Crystals of space group P-4m2: lattice parameter a and band gap

In this section we turn to 9 crystals of space group P-4m2, whose lattice parameter a and band gap were calculated with PBE+D4 using VASP 6.6.1 and are set out in the table below. The mean atomic mass in the table is not a result of the calculations but follows directly from the chemical formula.

```
crystal,a (Å),mean atomic mass (u),band gap (eV)
Hg2TeSe,4.515,152,0.0
GaAl3N4,3.115,26,3.3
InAlSb2,4.485,96,0.5
Cd2TeSe,4.478,108,0.5
ZnCdSe2,4.144,84,0.8
AlInAs2,4.156,73,0.7
B2SbAs,3.530,55,0.8
Zn2TeSe,4.165,84,1.0
GaInN2,3.345,53,0.3
```

The largest lattice parameter a in the table belongs to Hg2TeSe and the smallest to GaAl3N4, the two values being 4.515 Å and 3.115 Å. The mean atomic mass broadly follows the lattice parameter a, so that crystals whose lattice parameter a is larger tend to have a mean atomic mass that is higher too.

Compare InAlSb2 and Cd2TeSe. Although the lattice parameter a of InAlSb2 is larger (4.485 Å against 4.478 Å), its mean atomic mass (96 u) is lower than the 108 u of Cd2TeSe. The 4 crystals that contain selenium have a mean lattice parameter a of 4.325 Å, whereas the others average 3.726 Å. Although the lattice parameter a of Hg2TeSe (4.515 Å) is close to that of InAlSb2 (4.485 Å), the two are clearly apart in mean atomic mass, with 152 u against 96 u. The series Zn2TeSe 4.165 Å, Cd2TeSe 4.478 Å, Hg2TeSe 4.515 Å differs only in one element, taken from successively lower rows of the same group, and the lattice parameter a grows at every step.